# Calculated density and lattice parameter a of crystals with the Heusler structure

Calculated density and lattice parameter a are given for 10 crystals with the Heusler structure. The calculations used PBEsol and were run in GPAW. Mean atomic masses in the table are derived from the formulae, not from the calculations.

```
crystal,density (g/cm³),mean atomic mass (u),a (Å)
VNi2Si,7.230,49.10,5.65
LiAg2Sb,7.822,86.11,6.64
Mg2AgAu,8.437,88.36,6.53
Li2AgAu,8.927,79.68,6.19
ZnCo2As,9.184,64.54,5.72
AlNi2W,10.868,82.05,5.85
HfFe2C,11.440,75.55,5.60
Co2WSi,11.538,82.45,5.75
Co2PtGe,12.764,96.39,5.85
CoW2Mo,15.118,130.64,6.12
```

The lattice parameter a ranges from 5.60 Å for HfFe2C to 6.64 Å for LiAg2Sb. The lattice parameter a and the mean atomic mass broadly rise together: a larger lattice parameter a usually comes with a higher mean atomic mass. The tendency does not hold for LiAg2Sb compared with CoW2Mo. With a larger lattice parameter a (6.64 Å, against 6.12 Å for CoW2Mo), LiAg2Sb has a lower mean atomic mass, 86.11 u against 130.64 u. A mean lattice parameter a of 6.45 Å is found for the 3 crystals that contain silver, and one of 5.79 Å for the rest.